**Data for crystals of space group P-3m1 that contain ruthenium: densities of states near the Fermi level**

The table below lists the densities of states near the Fermi level of 10 crystals of space group P-3m1 that contain ruthenium, as I calculated them with PBE in FLEUR MaX-R8.1. For the structures I relied on a prior relaxation with PBEsol. The mean atomic mass in the table is not a calculated result. It follows from the formula.

```json
[
  {"crystal": "PtRu2", "mean atomic mass (u)": 132.41, "DOS within 0.2 eV of the Fermi level (states/eV per atom)": 1.094},
  {"crystal": "CoIr2Ru3", "mean atomic mass (u)": 124.43, "DOS within 0.2 eV of the Fermi level (states/eV per atom)": 1.056},
  {"crystal": "RhRu2", "mean atomic mass (u)": 101.68, "DOS within 0.2 eV of the Fermi level (states/eV per atom)": 0.983},
  {"crystal": "NbAl2Ru3", "mean atomic mass (u)": 75.01, "DOS within 0.2 eV of the Fermi level (states/eV per atom)": 0.447},
  {"crystal": "Al2CuRu3", "mean atomic mass (u)": 70.12, "DOS within 0.2 eV of the Fermi level (states/eV per atom)": 1.072},
  {"crystal": "TiAl2Ru3", "mean atomic mass (u)": 67.51, "DOS within 0.2 eV of the Fermi level (states/eV per atom)": 0.595},
  {"crystal": "ZrRuN2", "mean atomic mass (u)": 55.08, "DOS within 0.2 eV of the Fermi level (states/eV per atom)": 0.644},
  {"crystal": "Co2RuSi6", "mean atomic mass (u)": 43.05, "DOS within 0.2 eV of the Fermi level (states/eV per atom)": 0.357},
  {"crystal": "Ni2RuSi6", "mean atomic mass (u)": 43.00, "DOS within 0.2 eV of the Fermi level (states/eV per atom)": 0.254},
  {"crystal": "Ti2RuC2N", "mean atomic mass (u)": 39.14, "DOS within 0.2 eV of the Fermi level (states/eV per atom)": 0.637}
]
```

Of the crystals listed, PtRu2 has the highest density of states near the Fermi level (1.094 states/eV per atom) and Ni2RuSi6 the lowest density of states near the Fermi level (0.254 states/eV per atom). Where the density of states near the Fermi level is higher, the mean atomic mass tends to be higher too. I note ZrRuN2 and NbAl2Ru3 as one departure from the rule. The density of states near the Fermi level of ZrRuN2 (0.644 states/eV per atom) is higher than that of NbAl2Ru3 (0.447 states/eV per atom), and still its mean atomic mass, 55.08 u, is lower than 75.01 u.